## Data on electron affinity and minimum direct gap for films with (010) faces that contain tellurium

Using VASP with PBE, we calculated the electron affinity and minimum direct gap of 15 films with (010) faces that contain tellurium, and the results are collected in the table. Geometries come from an earlier relaxation with PBEsol.

| crystal | crystal structure | film | electron affinity (eV) | minimum direct gap (eV) |
|---|---|---|---|---|
| GeSnTeSe(010) | Cm | 8.4 Å | 4.0 | 0.741 |
| ZnCd3HgTe5(010) | Cm | 9.1 Å | 3.8 | 1.321 |
| CdHg2Te3(010) | Imm2 | 20.7 Å | 4.6 | 0.374 |
| Ge2SnTe3(010) | Cm | 6.4 Å | 4.1 | 0.530 |
| Ge3Sn3Te3SeS2(010) | Cm | 6.2 Å | 4.0 | 0.555 |
| ZnCdHgTe3(010) | Imm2 | 6.7 Å | 3.8 | 1.224 |
| LiAuTe4(010) | P2/c | 13.1 Å | 3.7 | 0.802 |
| Ge3Sn2Te3Se2(010) | Cm | 8.3 Å | 4.0 | 0.684 |
| ScGe2SbTe5(010) | Cm | 8.9 Å | 4.3 | 0.424 |
| Pb6Te3Se2S(010) | C2/m | 13.2 Å | 3.9 | 0.773 |
| Pb5Te2Se2S(010) | R3m | 4.4 Å | 3.3 | 1.462 |
| Pb2TeS(010) | C2/m | 17.6 Å | 3.8 | 0.817 |
| Ge4SnTe5(010) | Cm | 8.4 Å | 4.0 | 0.679 |
| RbHfAgTe3(010) | P2_1/m | 8.3 Å | 3.4 | 1.265 |
| SnPb2TeSe2(010) | Imm2 | 12.4 Å | 3.5 | 0.699 |

At 4.6 eV, the electron affinity of CdHg2Te3(010) is the largest listed. Pb5Te2Se2S(010) sits at the other end with 3.3 eV. Crystals with a larger electron affinity mostly have a smaller minimum direct gap, though there are exceptions.

For ZnCd3HgTe5(010) (electron affinity 3.8 eV, minimum direct gap 1.321 eV) and SnPb2TeSe2(010) (electron affinity 3.5 eV, minimum direct gap 0.699 eV), the tendency fails: the larger electron affinity belongs to ZnCd3HgTe5(010), yet its minimum direct gap is larger. The comparison of ZnCdHgTe3(010) with LiAuTe4(010) runs against the tendency too: electron affinity is 3.8 eV for ZnCdHgTe3(010) and 3.7 eV for LiAuTe4(010), so ZnCdHgTe3(010) has the larger electron affinity, but minimum direct gap is 1.224 eV for ZnCdHgTe3(010) and 0.802 eV for LiAuTe4(010), which makes it larger for ZnCdHgTe3(010). Crystals that contain lead, 4 in all, reach a mean electron affinity of 3.6 eV. The remaining ones come to 4.0 eV.